### Maximum atomic spin moment and degree of spin polarisation near the Fermi level in a set of crystals that contain manganese

This table covers maximum atomic spin moment and degree of spin polarisation near the Fermi level for 10 crystals that contain manganese. The numbers come from calculations. They were run in VASP with revTPSS. Before these calculations, the structures were relaxed. The method for that step was PBEsol.

<table>
<tr><th>crystal</th><th>structure</th><th>max. spin moment of an atom (μB)</th><th>degree of spin polarisation (%)</th></tr>
<tr><td>MnFeNi6</td><td>P4/mmm</td><td>3.389</td><td>40.2</td></tr>
<tr><td>MnFe2Ni5Pt2</td><td>P4mm</td><td>3.371</td><td>48.6</td></tr>
<tr><td>Sc2MnFeSi2</td><td>P-4m2</td><td>2.127</td><td>32.6</td></tr>
<tr><td>MnCo2Pd2</td><td>R3m</td><td>3.474</td><td>48.1</td></tr>
<tr><td>Mn3Fe3Sn2</td><td>P-6m2</td><td>1.923</td><td>15.1</td></tr>
<tr><td>MnFePd6</td><td>P4/mmm</td><td>3.921</td><td>16.2</td></tr>
<tr><td>MnFePd3Pt3</td><td>P2/m</td><td>3.771</td><td>2.3</td></tr>
<tr><td>Mn3Fe2Pt</td><td>P-3m1</td><td>2.847</td><td>78.7</td></tr>
<tr><td>MnFeNi3Pd3</td><td>P-4m2</td><td>3.721</td><td>41.0</td></tr>
<tr><td>Mn3Co3Sn2</td><td>P-4m2</td><td>3.088</td><td>70.2</td></tr>
</table>

There is no clear trend between the maximum atomic spin moment and the degree of spin polarisation near the Fermi level. High and low values are mixed. Consider the crystals that contain palladium. There are 4 of them. On average their maximum atomic spin moment is 3.722 μB, against 2.791 μB for the others. Calculations like these leave one question open. Can each crystal actually be made? They do not say, and some crystals here are only predicted.